Band gaps of crystals of space group R3m

The table lists the band gaps of 8 crystals of space group R3m, calculated with HSE06 in the unnamed code. All structures come from an earlier relaxation with r2SCAN. Mean atomic masses come from the chemical formulas, not from the calculations.

```
crystal,band gap (eV),mean atomic mass (u)
ZnS,3.4,49
LiGaO2,2.5,27
Al4AsP3,2.0,34
In4AsP3,1.0,78
VSiC2,0.0,26
Ga2In2AsN3,0.0,61
Co2Ni2RuSi10,0.0,41
WSiC2,0.0,59
```

Crystals that contain silicon, 3 in number, average 0.0 eV in band gap. The remaining ones average 1.8 eV. No clear link between the band gap and the mean atomic mass appears in these data.